The table below gives the mean nearest-neighbour distance, effective electron mass, band gap and effective hole mass of 9 crystals of two elements, all calculated with r2SCAN+rVV10 in VASP 6.6.1.

| crystal | mean nearest-neighbour distance (Å) | electron mass (mₑ) | band gap (eV) | hole mass (mₑ) |
|---|---|---|---|---|
| Si3Ge (P-4m2) | 2.37 | 0.3 | 0.506 | 0.19 |
| HfS3 (P2_1/m) | 2.32 | 0.7 | 1.425 | 0.68 |
| ZrO2 (fluorite) | 2.20 | 0.8 | 3.874 | 0.70 |
| HfO2 (fluorite) | 2.18 | 0.8 | 4.337 | 0.71 |
| SiS2 (Ibam) | 2.13 | 0.9 | 3.109 | 1.53 |
| TiO2 (fluorite) | 2.08 | 0.8 | 1.478 | 0.56 |
| BP (P6_3/mmc) | 1.85 | 0.4 | 0.845 | 0.35 |
| As3N5 (Imm2) | 1.81 | 0.3 | 1.623 | 1.40 |
| CS2 (Pa-3) | 1.55 | 2.0 | 3.378 | 1.59 |

As a rule, though not without exceptions, the crystals whose band gap is larger also have the larger effective hole mass. The tendency does not hold for ZrO2 and SiS2. With a band gap of 3.874 eV, ZrO2 exceeds SiS2 (3.109 eV), while its effective hole mass of 0.70 mₑ is smaller than the 1.53 mₑ of SiS2.